For 15 crystals that contain copper I calculated the band gaps with LAK, running the calculations in VASP. The table lists the results. The structures used here had already been relaxed with HSE06. Note on the mean atomic mass: it is derived from the formula, not from the calculations.

| crystal | structure | band gap (eV) | mean atomic mass (u) |
|---|---|---|---|
| CuBiS2 | I-42d | 0.71 | 84 |
| CuCSN | R3m | 2.46 | 30 |
| CuInS2 | I-42d | 0.72 | 61 |
| ScIn2Cu3O6 | C2/m | 1.58 | 47 |
| InCuSi2O6 | R3 | 0.82 | 33 |
| CuSbS2 | Pnma | 1.21 | 62 |
| CuScO2 | R-3m | 2.61 | 35 |
| ScCuS2 | I-42d | 1.38 | 43 |
| InCuO2 | R-3m | 0.89 | 53 |
| CuAg2C3S3N3 | Cm | 2.20 | 38 |
| CdCu2SiTe4 | Ama2 | 0.77 | 97 |
| AlCuSe2 | I-42d | 1.88 | 62 |
| Cu2AgC3S3N3 | Cm | 2.23 | 34 |
| CuAgSb2S4 | Pmn2_1 | 1.16 | 68 |
| Sc2InCu3O6 | C2/m | 2.27 | 41 |

Crystals with a larger band gap mostly have a lower mean atomic mass. AlCuSe2 has a larger band gap than InCuSi2O6 (1.88 eV against 0.82 eV), yet its mean atomic mass is higher (62 u against 33 u). For the 3 crystals that contain carbon, the band gap averages 2.30 eV, against 1.33 eV for the remaining ones.